**Mean nearest-neighbour distance and maximum atomic spin moment across crystals that contain antimony**

We look at 7 crystals that contain antimony. Their mean nearest-neighbour distance and maximum atomic spin moment were calculated with LDA. The code was VASP 6.6.1. Note on the mass column: it is taken from the formula, not from the calculations.

```
crystal             mean nearest-neighbour distance (Å)  max. spin moment of an atom (μB)  mean atomic mass (u)
Li3Ni2SbO6 (C2/m)                                 2.023                             1.479                  29.7
Mn2Co4SiSb (R-3m)                                 2.349                             2.882                  61.9
PrZnSbO (P4/nmm)                                  2.493                             1.905                  86.0
MnNi2Sb (P4_2/mmc)                                2.514                             3.395                  73.5
CoSb (P6/mmm)                                     2.539                             0.266                  90.3
MnSiSb2 (P3m1)                                    2.558                             3.100                  81.6
LaMn2BiSb (P3m1)                                  2.696                             3.313                 115.9
```

Crystals with a higher mean atomic mass mostly have a larger mean nearest-neighbour distance as well. The tendency does not hold for PrZnSbO and MnNi2Sb. The mean atomic mass is 86.0 u for PrZnSbO and 73.5 u for MnNi2Sb. The mean nearest-neighbour distance is 2.493 Å for PrZnSbO and 2.514 Å for MnNi2Sb, so smaller for PrZnSbO. The largest mean nearest-neighbour distance in the table belongs to LaMn2BiSb. The smallest belongs to Li3Ni2SbO6.